The table below lists the volume per atom and net spin moment per atom of 11 crystals that contain platinum, all calculated with PBE+U in VASP.

\begin{tabular}{lrr}
\hline
crystal & volume per atom (Å³) & net moment per atom (μB) \\
\hline
NiPt3O4 (R-3) & 11.82 & 0.184 \\
MnPtO3 (R-3) & 11.86 & 0.000 \\
MgMnPtO4 (Imma) & 11.87 & 0.000 \\
LiFePtF6 (P-31c) & 12.35 & 0.333 \\
FePtSn2O6 (Cmmm) & 12.68 & 0.400 \\
Sr8VPt3O16 (I-4) & 14.31 & 0.036 \\
V2HgPt2O8 (Fddd) & 14.50 & 0.000 \\
EuAl4Fe4Pt4 (I4/mmm) & 15.80 & 0.206 \\
Gd4Pt7Si2 (Pbam) & 18.93 & 2.196 \\
GdPt4Ge12 (Im-3) & 19.53 & 0.425 \\
Gd6CoPt7 (R-3) & 21.22 & 2.997 \\
\hline
\end{tabular}

The volume per atom spans from 11.82 Å³ for NiPt3O4 to 21.22 Å³ for Gd6CoPt7. The net spin moment per atom and the volume per atom mostly rise together here. NiPt3O4 and V2HgPt2O8 go against this. Although NiPt3O4 has the larger net spin moment per atom of the two, 0.184 μB against 0.000 μB, its volume per atom is smaller, 11.82 Å³ against 14.50 Å³. The 3 crystals that contain gadolinium have a mean volume per atom of 19.89 Å³, the others one of 13.15 Å³.